### Calculated values of volume per atom, Poisson's ratio and elastic constant C12 for crystals that contain yttrium

Calculations with PET-OMat-S, performed in UPET 0.3.1, yield the volume per atom, Poisson's ratio and elastic constant C12 of the 12 crystals that contain yttrium listed below.

```
crystal,volume per atom (Å³),Poisson's ratio,C12 (GPa)
Lu5Y2GaN8 (P4/mmm),13.44,0.20,73.84
Y2GaN3 (I4/mmm),13.54,0.22,43.88
YCoIrSi2 (I-4m2),15.72,0.25,108.34
YNbCS (R3m),15.95,0.26,72.93
YAl3NiPd (P6_3/mmc),16.87,0.26,60.04
YMg (CsCl type),27.38,0.27,34.00
Y2BiSb (R-3m),30.84,0.27,28.66
LaYGa4Rh6 (P6/mmm),17.57,0.28,78.80
YZnSi (P-62m),19.29,0.31,72.02
Y2GaAg (P4/mmm),23.55,0.33,56.44
YCoGe5 (P4/mmm),18.04,0.36,74.63
YCrGe3 (P6_3/mmc),18.25,0.44,134.03
```

- The largest volume per atom in the table belongs to Y2BiSb, with 30.84 Å³, and the smallest to Lu5Y2GaN8, with 13.44 Å³.
- Crystals with a larger volume per atom tend to have a higher Poisson's ratio as well.
- A counterexample is provided by Y2BiSb and YCoGe5. The volume per atom is 30.84 Å³ for Y2BiSb and 18.04 Å³ for YCoGe5, so that of Y2BiSb is larger. The Poisson's ratio is 0.27 for Y2BiSb and 0.36 for YCoGe5, so that of Y2BiSb is lower.